Computed data for crystals that contain gold: volume per atom and longitudinal speed of sound

We calculated the volume per atom and longitudinal speed of sound of 12 crystals that contain gold with PBE in SIESTA. The table collects the results.

| crystal | structure | volume per atom (Å³) | longitudinal speed of sound (km/s) |
|---|---|---|---|
| MgAu3 | Cu3Au type | 17.960 | 3.211 |
| LuAu | CsCl type | 21.901 | 3.418 |
| K2AgAuO4 | P-1 | 16.119 | 4.068 |
| AlAu3 | Cu3Au type | 17.299 | 3.379 |
| ZnAlAu | half-Heusler | 18.713 | 3.558 |
| KAuO2 | P2_1/c | 16.455 | 3.788 |
| Li3AuBr4 | I4/mmm | 22.858 | 3.081 |
| In2Au | antifluorite | 24.945 | 2.890 |
| GaAuSe2 | R3m | 27.074 | 3.055 |
| La2ZnAu | P4/mmm | 26.501 | 3.205 |
| MgAuSn | half-Heusler | 23.119 | 3.600 |
| InNiAu2 | Pmmm | 16.872 | 3.688 |

Of all entries, K2AgAuO4 has the highest longitudinal speed of sound and In2Au the lowest longitudinal speed of sound, with 4.068 km/s and 2.890 km/s. In general, the volume per atom is smaller for crystals whose longitudinal speed of sound is higher. Compared with MgAu3, MgAuSn has the higher longitudinal speed of sound (3.600 km/s against 3.211 km/s), yet its volume per atom is larger, at 23.119 Å³ against 17.960 Å³. ZnAlAu is a further exception: its longitudinal speed of sound is higher than that of AlAu3 (3.558 km/s vs. 3.379 km/s), yet its volume per atom is larger than that of AlAu3 (18.713 Å³ vs. 17.299 Å³). With almost equal longitudinal speed of sound (3.211 km/s vs. 3.205 km/s), MgAu3 and La2ZnAu still differ clearly in volume per atom (17.960 Å³ vs. 26.501 Å³).